### Comparing mean nearest-neighbour distance and maximum zone-centre phonon frequency without LO shift across crystals that contain rhenium

Below, the table shows the mean nearest-neighbour distance and maximum zone-centre phonon frequency without LO shift of 12 crystals that contain rhenium, as we calculate them with SevenNet-l3i5 in SevenNet.

| crystal | structure | mean nearest-neighbour distance (Å) | max. phonon at Γ, no LO shift (cm⁻¹) |
|---|---|---|---|
| Zr2Ta2ReW | C2/m | 2.8647 | 223 |
| Al2Re | CdI2 type | 2.5939 | 377 |
| ReW | Cmmm | 2.7272 | 218 |
| Zr2Nb2ReW | C2/m | 2.8822 | 263 |
| Sr2CdReO6 | Fm-3m | 2.1599 | 807 |
| ReMoC2S2 | P2/m | 2.1685 | 859 |
| K2ReCl2F4 | P4/mmm | 2.4522 | 549 |
| TaReSi2Pb2 | C2/m | 2.7804 | 311 |
| PdIrRe6 | P-6m2 | 2.6996 | 221 |
| TiReSi | P-62m | 2.5208 | 372 |
| AlRe2B2 | Cmmm | 2.1419 | 587 |
| ZnAlRe2 | P4/mmm | 2.6707 | 412 |

At 859 cm⁻¹, the maximum zone-centre phonon frequency without LO shift of ReMoC2S2 is the highest maximum zone-centre phonon frequency without LO shift in the table. The lowest maximum zone-centre phonon frequency without LO shift belongs to ReW, with 218 cm⁻¹. Crystals with a higher maximum zone-centre phonon frequency without LO shift tend to have a smaller mean nearest-neighbour distance. Zr2Nb2ReW does not follow this trend. Its maximum zone-centre phonon frequency without LO shift is higher than that of ReW (263 cm⁻¹ against 218 cm⁻¹), but its mean nearest-neighbour distance is larger (2.8822 Å against 2.7272 Å). Likewise, ReMoC2S2 does not follow the tendency when we compare it with AlRe2B2. Its maximum zone-centre phonon frequency without LO shift is higher, 859 cm⁻¹ against 587 cm⁻¹, but its mean nearest-neighbour distance is larger, 2.1685 Å against 2.1419 Å. If we split the table, the 3 crystals that contain tungsten reach a mean maximum zone-centre phonon frequency without LO shift of 235 cm⁻¹, and the rest reach 499 cm⁻¹.